Minimum direct gap and electron affinity of films with (11-20) faces

Using the unnamed code with r2SCAN, minimum direct gap and electron affinity were calculated for 11 films with (11-20) faces. The table gives the results.

\begin{tabular}{lrrrr}
\hline
crystal & crystal structure & film & minimum direct gap (eV) & electron affinity (eV) \\
\hline
Si2Ge3Sn(11-20) & P3m1 & 8.0 Å, H-capped & 1.41 & 3.25 \\
Si3Ge(11-20) & R3m & 5.8 Å, H-capped & 1.72 & 3.20 \\
GaInBiAs(11-20) & R3m & 8.8 Å & 0.82 & 3.82 \\
Al5As3P2(11-20) & R3m & 6.0 Å & 0.68 & 4.99 \\
InHgPSe(11-20) & R3m & 6.3 Å & 1.34 & 4.25 \\
MgAlInO4(11-20) & R3m & 5.0 Å & 2.23 & 3.57 \\
GaInSb2(11-20) & R3m & 6.8 Å & 0.68 & 4.51 \\
AlGaIn3Sb5(11-20) & R3m & 6.8 Å & 0.70 & 4.48 \\
GaCdSbSe(11-20) & R3m & 19.4 Å & 1.05 & 4.07 \\
AlBPN(11-20) & P3m1 & 6.3 Å & 2.25 & 3.18 \\
SiGe(11-20) & P-6m2 & 9.8 Å, H-capped & 2.08 & 3.24 \\
\hline
\end{tabular}

The electron affinity ranges from 3.18 eV for AlBPN(11-20) to 4.99 eV for Al5As3P2(11-20). Sorting by electron affinity puts the crystals roughly, but not strictly, in order of falling minimum direct gap. Not every pair fits. InHgPSe(11-20) has 4.25 eV for the electron affinity and GaInBiAs(11-20) has 3.82 eV, but the minimum direct gap of InHgPSe(11-20) (1.34 eV) is larger than that of GaInBiAs(11-20) (0.82 eV). Likewise for MgAlInO4(11-20) against Si3Ge(11-20): the electron affinity of MgAlInO4(11-20) is larger, 3.57 eV against 3.20 eV, yet its minimum direct gap is larger, 2.23 eV against 1.72 eV. Averaged over the 3 crystals that contain germanium, the electron affinity is 3.23 eV, against 4.11 eV for the rest. With electron affinities of 3.25 eV and 3.24 eV, Si2Ge3Sn(11-20) and SiGe(11-20) are close, but their minimum direct gaps of 1.41 eV and 2.08 eV are not.